**Data set of aluminium-doped crystals with distance to the site's neighbours, change in volume per atom and substitution energy**

Listed below are the distance to the site's neighbours, change in volume per atom and substitution energy of 13 aluminium-doped crystals, as calculated with PET-OMat-S in UPET 0.3.1.

| crystal | crystal structure | defect | mean distance to neighbours (Å) | change in volume (%) | substitution energy (eV) |
|---|---|---|---|---|---|
| Ni3PtSi2Ge2 | Amm2 | Al-doped, cell of 32 atoms | 2.68 | 2.07 | 1.3 |
| Si5SnC6 | Pm | Al-doped, cell of 24 atoms | 2.01 | 1.44 | 1.2 |
| Y5Si3 | P6_3/mcm | Al-doped, cell of 32 atoms | 3.22 | 0.83 | 1.1 |
| Si9Ge | R3m | Al-doped, cell of 40 atoms | 2.42 | 0.86 | 0.7 |
| MgZn2Te3 | Imm2 | Al-doped, cell of 30 atoms | 2.68 | 0.65 | 0.6 |
| Li3Ga2 | R-3m | Al-doped, cell of 35 atoms | 2.89 | 0.47 | 0.3 |
| ZnCdSe2 | P3m1 | Al-doped, cell of 32 atoms | 2.49 | 0.78 | 0.2 |
| Sc2GeTe4 | I-4m2 | Al-doped, cell of 35 atoms | 2.90 | -0.44 | -0.2 |
| WSiGe | P4/mmm | Al-doped, cell of 24 atoms | 2.69 | -0.16 | -0.5 |
| ZnGa2S4 | I-4 | Al-doped, cell of 35 atoms | 2.30 | -0.59 | -0.5 |
| Si2GeSnC2 | P3m1 | Al-doped, cell of 24 atoms | 2.15 | 0.65 | -0.9 |
| Zn2In2CdO6 | R3m | Al-doped, cell of 44 atoms | 1.83 | -0.84 | -3.7 |
| MgZn3Cd2O6 | P3m1 | Al-doped, cell of 36 atoms | 1.80 | -2.39 | -4.6 |

The largest change in volume per atom in the table belongs to Al-doped Ni3PtSi2Ge2, at 2.07 %, and the smallest to Al-doped MgZn3Cd2O6, at -2.39 %. Crystals with a larger change in volume per atom mostly have a higher substitution energy as well, though the rule does not hold for every pair. For Al-doped Si2GeSnC2 and Al-doped Sc2GeTe4 the tendency is reversed: change in volume per atom 0.65 % against -0.44 %, substitution energy -0.9 eV against -0.2 eV, so Al-doped Si2GeSnC2 has the larger change in volume per atom but the lower substitution energy. Averaged over the 3 crystals that contain cadmium, the change in volume per atom is -0.82 %, against 0.58 % for the rest. For the defects, which are all neutral, energies are given relative to the pure elements as the source and sink of atoms.